Here are 8 films with (100) faces that contain arsenic. For each one the table gives the mean nearest-neighbour distance and surface energy. These are calculated values, from PET-OMat-S runs in UPET 0.3.1.

| crystal | crystal structure | film | mean nearest-neighbour distance (Å) | surface energy (J/m²) |
|---|---|---|---|---|
| NbMoAs4(100) | C2/m | 16.8 Å | 2.7149 | 0.152 |
| Sr2As(100) | I4/mmm | 7.1 Å | 3.1982 | 0.379 |
| In2SbAs(100) | Pmn2_1 | 6.8 Å | 2.7228 | 0.403 |
| Al2In3Sb3As2(100) | Imm2 | 8.9 Å | 2.6468 | 0.430 |
| BaPd2As2(100) | I4/mmm | 6.8 Å | 2.6866 | 0.566 |
| Ga5AsP3N(100) | Imm2 | 5.6 Å | 2.2543 | 0.740 |
| Al5As2P3(100) | Imm2 | 5.9 Å | 2.3771 | 0.845 |
| Fe2As(100) | P4/nmm | 3.7 Å | 2.3932 | 1.121 |

Crystals with a higher surface energy tend to have a smaller mean nearest-neighbour distance. The rule is not strict. Fe2As(100) is an exception. Its surface energy is higher than that of Ga5AsP3N(100) (1.121 J/m² against 0.740 J/m²). Yet its mean nearest-neighbour distance is larger: 2.3932 Å against 2.2543 Å. Of all the crystals here, Fe2As(100) has the highest surface energy: 1.121 J/m². At the other end sits NbMoAs4(100), with 0.152 J/m².